This report covers 15 films with (101) faces. Their density of states near the Fermi level and mean nearest-neighbour distance were obtained from PBEsol calculations carried out with GPAW 26.7.0.

| crystal | crystal structure | film | DOS within 0.2 eV of the Fermi level (states/eV per atom) | mean nearest-neighbour distance (Å) |
|---|---|---|---|---|
| Fe2B(101) | I4/mcm | 6.4 Å | 0.840 | 2.0561 |
| HfTaO4(101) | P4/mmm | 8.6 Å | 0.694 | 2.1096 |
| NiRuSi4(101) | P4/mmm | 6.3 Å | 0.419 | 2.3123 |
| SrNi2Ge2(101) | I4/mmm | 3.8 Å | 0.638 | 2.3910 |
| YTi2S4I(101) | P4/mmm | 12.4 Å | 0.468 | 2.4018 |
| SrNi2As2(101) | I4/mmm | 11.4 Å | 0.615 | 2.4516 |
| LaRu2P2(101) | I4/mmm | 7.5 Å | 0.788 | 2.4591 |
| Al3Ru2(101) | I4/mmm | 12.0 Å | 0.406 | 2.5139 |
| Ta2Si(101) | I4/mcm | 9.7 Å | 0.833 | 2.5680 |
| W3Si4As2(101) | – | 9 Å, As at the surface | 0.273 | 2.5767 |
| ScGa4Mo2(101) | I4/mmm | 12.3 Å | 0.421 | 2.5985 |
| Hf4NiP(101) | P4/mcc | 8.0 Å | 0.940 | 2.6018 |
| Hf2Ge(101) | I4/mcm | 10.3 Å | 0.630 | 2.7416 |
| RhPb2(101) | I4/mcm | 8.8 Å | 0.577 | 2.7673 |
| Ba2Mg(101) | I4/mcm | 5.6 Å | 1.751 | 3.4979 |

For this set of crystals there is no obvious connection between the mean nearest-neighbour distance and the density of states near the Fermi level. Sorted from the highest density of states near the Fermi level to the lowest density of states near the Fermi level, the list starts with Ba2Mg(101) at 1.751 states/eV per atom and ends with W3Si4As2(101) at 0.273 states/eV per atom. With nearly equal mean nearest-neighbour distance (2.5767 Å and 2.6018 Å), W3Si4As2(101) and Hf4NiP(101) still end up with quite different values of the density of states near the Fermi level, 0.273 states/eV per atom and 0.940 states/eV per atom.